Calculated values of defect formation energy and density of states near the Fermi level are given below for 13 point defects in crystals that contain scandium. All were obtained with PBEsol using the unnamed code.

```
crystal	crystal structure	defect	defect formation energy (eV)	DOS within 0.4 eV of the Fermi level (states/eV per atom)
ScHf6N8	Fm-3m	Sc-on-Hf antisite, cell of 30 atoms	-0.12	0.1
ScN	rock salt	N vacancy, cell of 31 atoms	3.53	0.1
Sc3TiN4	Pm-3m	N vacancy (next to 6 Sc), cell of 31 atoms	4.03	0.2
ScAl3	Cu3Au type	N interstitial, cell of 33 atoms	-0.71	0.4
ScAgSn	P-62m	Sn vacancy (next to 6 Ag and 3 Sc), cell of 26 atoms	1.87	0.4
ScPd6Sb	P4/mmm	Sb-on-Sc antisite, cell of 32 atoms	1.88	0.4
Sc4Ir7Si6	Im-3m	He interstitial, cell of 35 atoms	2.56	0.4
ScZrGa2Ge2	Amm2	Sc vacancy, cell of 35 atoms	2.80	0.4
Sc3AlCu2	P4/mmm	Al-on-Cu antisite, cell of 24 atoms	-0.24	0.7
Sc3S2	R-3m	S vacancy, cell of 34 atoms	0.16	0.8
Sc6GaTe2	P-62m	Te-on-Sc antisite (12-fold site), cell of 27 atoms	0.12	1.0
Sc6In2O	Fm-3m	O vacancy, cell of 35 atoms	6.37	1.0
MgSc	CsCl type	Mg vacancy, cell of 31 atoms	1.77	1.2
```

The highest defect formation energy in the table is found for the O vacancy in Sc6In2O (6.37 eV), the lowest for the N interstitial in ScAl3 (−0.71 eV). The density of states near the Fermi level and the defect formation energy do not appear to be related in any clear way here.